The table lists the calculated band gap and electron affinity of 11 films that contain phosphorus. All values were obtained with optB88-vdW in CP2K. The geometries had been relaxed with PBEsol before the present calculations.

| crystal | crystal structure | film | band gap (eV) | electron affinity (eV) |
|---|---|---|---|---|
| AlGa4As3P2(11-20) | R3m | 7.9 Å | 1.10 | 4.234 |
| Na4HgP2(11-20) | R-3m | 12.4 Å | 0.50 | 3.266 |
| Al2InP3(100) | I-4m2 | 5.9 Å | 0.52 | 5.215 |
| AlTlAsP(11-20) | P3m1 | 4.1 Å | 1.79 | 4.061 |
| Sr2ZnAsP(100) | Cmc2_1 | 8.4 Å | 0.51 | 2.859 |
| Ga5As4P(11-20) | R3m | 7.9 Å | 1.02 | 4.141 |
| Ga2PN(11-20) | R3m | 7.0 Å | 0.98 | 4.547 |
| Mg3P2(0001) | P-3m1 | 13.0 Å | 1.65 | 2.346 |
| Al2GaP3(11-20) | P3m1 | 7.7 Å | 1.43 | 4.378 |
| In5SbP4(100) | I-4m2 | 4.3 Å | 1.05 | 3.761 |
| BaZn2P2(101) | I4/mmm | 3.8 Å | 0.50 | 3.809 |

AlTlAsP(11-20) and Ga5As4P(11-20) have nearly the same electron affinity (4.061 eV and 4.141 eV) but clearly different band gaps (1.79 eV and 1.02 eV). Ordering the crystals by electron affinity gives no recognisable order in the band gap.